# Substitution energy and maximum gap near the Fermi level of zinc-doped crystals

For 12 zinc-doped crystals, we collect here the substitution energy and maximum gap near the Fermi level as obtained from LDA calculations carried out in CP2K.

| crystal | crystal structure | defect | substitution energy (eV) | max. gap near the Fermi level (eV) |
|---|---|---|---|---|
| CaF2 | fluorite | Zn-doped, cell of 24 atoms | 5.807 | 6.141 |
| GaAl3N4 | Pm | Zn-doped, cell of 32 atoms | 4.605 | 3.422 |
| CdSiP2 | I-42d | Zn-doped, cell of 32 atoms | 1.762 | 1.286 |
| Al6As5P | Pm | Zn-doped, cell of 24 atoms | 1.392 | 1.286 |
| AlGaInP3 | P3m1 | Zn-doped, cell of 36 atoms | 1.285 | 0.928 |
| AlGaAsP | Pmm2 | Zn-doped, cell of 32 atoms | 1.229 | 1.114 |
| Al4TeSeS2 | P3m1 | Zn-doped, cell of 32 atoms | 0.856 | 0.732 |
| GaInN2 | P3m1 | Zn-doped, cell of 36 atoms | 0.848 | 0.528 |
| BSb | zinc blende | Zn-doped, cell of 54 atoms | 0.804 | 0.556 |
| Al2Ga3As2P3 | R3m | Zn-doped, cell of 30 atoms | 0.789 | 0.897 |
| Ga3AlAs4 | Pmm2 | Zn-doped, cell of 32 atoms | 0.686 | 0.773 |
| Al3BAs2P2 | P3m1 | Zn-doped, cell of 32 atoms | -0.840 | 0.411 |

At one end of the range stands Zn-doped CaF2, with a maximum gap near the Fermi level of 6.141 eV, and at the other Zn-doped Al3BAs2P2, with 0.411 eV. A larger maximum gap near the Fermi level generally goes along with a higher substitution energy in this set. Not every pair follows this pattern. Although Zn-doped Ga3AlAs4 has a larger maximum gap near the Fermi level than Zn-doped GaInN2, 0.773 eV versus 0.528 eV, its substitution energy of 0.686 eV is lower than that of Zn-doped GaInN2, which is 0.848 eV.

All defects are taken to be neutral, with energies given for exchange of atoms with the pure elements.